For 11 crystals of space group I4/mmm, the table reports the maximum lasting d-shell moment and Sommerfeld coefficient, computed at the PBEsol+DMFT level in w2dynamics. Prior to these calculations, all structures had been relaxed using r2SCAN. The calculations assume a paramagnet at 600 K.

```
crystal	max. lasting moment of a d shell (μB)	Sommerfeld coefficient γ (mJ/(K²·mol of atoms))
HfRu2Si2	0.000	0.8
TaPd8	0.027	0.9
InNi2Cu	0.053	1.1
TiGa5Cu2	0.100	0.5
Ti2TaW5	0.128	2.7
Al4Co2AgRu	0.169	1.2
Zn3Ru	0.199	1.3
V7Cu	0.309	4.1
V7Ru	0.337	3.5
CoAuSn	0.477	3.1
Al2CoNi5	0.876	8.2
```

The maximum lasting d-shell moment ranges from 0.000 μB for HfRu2Si2 to 0.876 μB for Al2CoNi5. Crystals with a larger Sommerfeld coefficient tend to have a larger maximum lasting d-shell moment as well, although the relation is not strict. One case that departs from this is TaPd8, whose Sommerfeld coefficient of 0.9 mJ/(K²·mol of atoms) exceeds the 0.5 mJ/(K²·mol of atoms) of TiGa5Cu2, while its maximum lasting d-shell moment of 0.027 μB is smaller than the 0.100 μB of TiGa5Cu2. For the 3 crystals that contain cobalt, the maximum lasting d-shell moment averages 0.507 μB. The other crystals average 0.144 μB.